### Table of mean nearest-neighbour distance and surface energy for films with (001) faces

This table holds calculated values for 12 films with (001) faces. It gives their mean nearest-neighbour distance and surface energy. PET-OMat-S in UPET was used.

```
crystal           crystal structure    film  mean nearest-neighbour distance (Å)  surface energy (J/m²)
ThB12(001)                    Fm-3m   3.8 Å                                 1.75                   2.89
Co(001)                         fcc  19.1 Å                                 2.47                   2.60
Mg2MnB6(001)                   C2/m   6.2 Å                                 1.88                   1.86
TiSi2(001)                     Fddd   6.4 Å                                 2.53                   1.72
GaN(001)                  rock salt   8.5 Å                                 2.11                   0.79
Ta2CoO6(001)               P4_2/mnm   9.0 Å                                 1.89                   1.76
BaBr2(001)                     Pnma   9.9 Å                                 3.24                   0.14
Rb2CuBr2Cl2(001)               Cmce   7.1 Å                                 2.63                   0.08
MnAu2(001)                   I4/mmm  13.0 Å                                 2.79                   1.17
Ta2NbSi2Ge4(001)               C222   6.7 Å                                 2.64                   1.44
KNaTe(001)                     Pnma  14.1 Å                                 3.21                   0.26
CaBi2(001)                     Cmcm   4.5 Å                                 3.09                   0.42
```

The surface energy ranges from 0.08 J/m² for Rb2CuBr2Cl2(001) to 2.89 J/m² for ThB12(001). Crystals with a larger mean nearest-neighbour distance mostly have a lower surface energy. Compare CaBi2(001) and Rb2CuBr2Cl2(001). CaBi2(001) has a larger mean nearest-neighbour distance, 3.09 Å against 2.63 Å. Yet its surface energy is higher, 0.42 J/m² against 0.08 J/m².